# Table of films with (10-11) faces with mean nearest-neighbour distance and surface energy

For 8 films with (10-11) faces I calculated the mean nearest-neighbour distance and surface energy with PET-MAD-S 1.6, using UPET, and collected the results in the table below.

| crystal | crystal structure | film | mean nearest-neighbour distance (Å) | surface energy (J/m²) |
|---|---|---|---|---|
| RhRu2(10-11) | CdI2 type | 11.0 Å | 2.5890 | 3.02 |
| Ta2N(10-11) | P-31m | 13.4 Å | 2.1081 | 3.14 |
| BaSr4(10-11) | R-3m | 10.9 Å | 4.2218 | 0.41 |
| GeP3(10-11) | R-3m | 10.3 Å | 2.2693 | 0.47 |
| Ag(10-11) | R-3m | 9.8 Å | 2.8650 | 0.96 |
| RhPb(10-11) | P6/mmm | 4.3 Å | 2.6843 | 1.05 |
| BaCd2Sb2(10-11) | P-3m1 | 11.2 Å | 2.9721 | 0.35 |
| Bi(10-11) | R-3m | 11.3 Å | 3.0743 | 0.35 |

If you sort by mean nearest-neighbour distance, BaSr4(10-11) comes out on top with 4.2218 Å and Ta2N(10-11) at the bottom with 2.1081 Å. On the whole, surface energy and mean nearest-neighbour distance move in opposite directions here. Where the surface energy is higher, the mean nearest-neighbour distance is usually smaller. For RhPb(10-11) and GeP3(10-11), the surface energy is 1.05 J/m² and 0.47 J/m², and the mean nearest-neighbour distance is 2.6843 Å and 2.2693 Å. Here the crystal with the higher surface energy has the larger mean nearest-neighbour distance, against the tendency.